Calculated formation energy and maximum atomic spin moment of crystals that contain chromium

We used VASP with PBE+U to calculate the formation energy and maximum atomic spin moment of 8 crystals that contain chromium. The table shows the values. Mean atomic masses are taken from the formulas, not from the calculations.

| crystal | structure | formation energy (eV/atom) | max. spin moment of an atom (μB) | mean atomic mass (u) |
|---|---|---|---|---|
| Cr3NiO7 | R-3 | -1.79 | 2.26 | 29.7 |
| V3CrO4F4 | Ama2 | -2.80 | 3.02 | 28.7 |
| K4NaCrO4 | Pmmn | -1.57 | 2.85 | 29.5 |
| V2Cr2O7 | Ima2 | -2.13 | 3.71 | 28.9 |
| Cr2InSbO8 | C2/c | -1.79 | 2.23 | 39.0 |
| Cr7CdO12 | Im-3 | -2.04 | 3.06 | 33.4 |
| RbCrGaO4 | Imm2 | -2.09 | 2.00 | 38.7 |
| YCr4Ni3O12 | Im-3 | -2.02 | 2.81 | 33.2 |

The mean atomic mass tends to fall as the maximum atomic spin moment rises. Compare Cr7CdO12 and Cr3NiO7. The maximum atomic spin moment is 3.06 μB for Cr7CdO12 and 2.26 μB for Cr3NiO7. The mean atomic mass of Cr7CdO12, 33.4 u, is nevertheless higher than that of Cr3NiO7, 29.7 u. The largest maximum atomic spin moment in the table is that of V2Cr2O7, 3.71 μB. The smallest is that of RbCrGaO4, 2.00 μB. Cr3NiO7 and Cr2InSbO8 are close in maximum atomic spin moment (2.26 μB, 2.23 μB) but not in mean atomic mass (29.7 u, 39.0 u).